For 19 crystals of space group Pm that contain germanium, the table gives the band gap and lattice parameter b. These are calculated values, obtained with rev-vdW-DF2 in VASP 6.6.1.

```
crystal        band gap (eV)  b (Å)
Nb3Pt3Si2GeSn            0.0  4.010
SiGeSn2                  0.0  4.328
In3Ge2BiTe8              0.0  4.268
MnGeSeS                  0.0  3.824
NiIrSiGe                 0.0  3.456
CuGeSeS                  0.0  3.783
Ge3PbSe4                 0.6  3.992
Ge4Sn4Te2Se5S            0.6  4.055
Nb3Ni3Si2GeSn            0.0  3.602
Ge3SnAsS2Cl              0.5  3.886
Cu2Ge2TeSe3              0.0  3.850
Ge3PbTe2SeS              0.3  4.131
Ge4Te3S                  0.2  4.116
Ge5Sn3Se4S4              0.8  3.912
Mn2Ge2TeSe3              0.0  3.955
Ge2BiSb3Te8              0.3  4.294
Ge3SnSe2S2               0.8  3.872
Ge3SnTe2S2               0.5  4.040
Ge3PbSe3S                0.6  3.928
```

- Of all the crystals in the table, SiGeSn2 has the largest lattice parameter b, 4.328 Å, and NiIrSiGe the smallest, 3.456 Å.
- For these crystals, the lattice parameter b does not rise or fall in any regular way with the band gap.
- Of the crystals in the table, 8 contain tellurium. Their mean lattice parameter b is 4.089 Å, while that of the others is 3.872 Å.